Calculations with SCAN in VASP 6.6.1 gave the band gaps of 16 crystals that contain oxygen. The table shows the results. The geometries come from an earlier relaxation with PBEsol. The column for mean atomic mass does not come from the calculations. It is taken from the formula.

| crystal | mean atomic mass (u) | band gap (eV) |
|---|---|---|
| Ti3SiO8 (Cmmm) | 25.0 | 2.0 |
| KTcO4 (I4_1/a) | 33.3 | 3.7 |
| HfWSi4Sn2O16 (P-4m2) | 40.3 | 0.0 |
| ZnCdGeSnO6 (R3) | 46.5 | 2.0 |
| TaNbZnO6 (P4_2nm) | 48.4 | 3.0 |
| Hf2TiVO8 (Cmm2) | 48.6 | 0.3 |
| BaSrNb2O6 (P4/mmm) | 50.7 | 0.0 |
| Sr2NiWO6 (I4/m) | 51.4 | 2.2 |
| BaSr2Sn3O9 (P4/mmm) | 54.2 | 1.8 |
| Nb2Mo2CO3 (P3m1) | 54.7 | 0.0 |
| HfGeN2O (Cm) | 59.0 | 3.1 |
| Ba2HfTiO6 (Pmm2) | 59.7 | 2.8 |
| ZrTi2Pb3O9 (Pmm2) | 63.5 | 2.4 |
| ZrTiPb2O6 (I4mm) | 64.9 | 2.6 |
| NiPtO2 (R-3m) | 71.4 | 0.0 |
| Rh2Pb2O5 (P4/mmm) | 77.8 | 0.0 |

BaSrNb2O6 and Sr2NiWO6 match closely in mean atomic mass (50.7 u, 51.4 u). Yet the band gap of BaSrNb2O6 is 0.0 eV, while that of Sr2NiWO6 is 2.2 eV. In this set, the band gap does not follow the mean atomic mass in any clear way.